## Table of minimum direct gap and density for crystals of three elements

This table covers 11 crystals of three elements. For each crystal it gives the minimum direct gap and density. The values come from calculations with r2SCAN, run in VASP.

```
crystal,structure,minimum direct gap (eV),density (g/cm³)
LiTaO3,R-3c,3.80,7.4
HfGe5Pb4,I-4,0.31,7.3
Ge3PbO8,Immm,1.11,7.3
GaTlSe2,I4/mcm,0.85,6.7
YAgTe2,P-42_1m,1.14,6.3
VAgO3,Fd-3m,1.27,5.7
BeSnSb2,I-42d,0.50,5.5
Sr2CaBi2,P-3m1,0.53,5.4
MgCdO2,P3m1,1.25,5.0
Mg3ZnO4,P-43m,3.37,3.6
MgSiN2,P3m1,2.14,3.1
```

Among these crystals, the density is highest for LiTaO3 (7.4 g/cm³). It is lowest for MgSiN2 (3.1 g/cm³). No clear link between the density and the minimum direct gap appears in this table. 3 crystals in the table contain magnesium. Their mean density is 3.9 g/cm³. The mean for the other crystals is 6.5 g/cm³. LiTaO3 and Ge3PbO8 have nearly the same density, 7.4 g/cm³ and 7.3 g/cm³. Their minimum direct gap differs clearly, with 3.80 eV against 1.11 eV.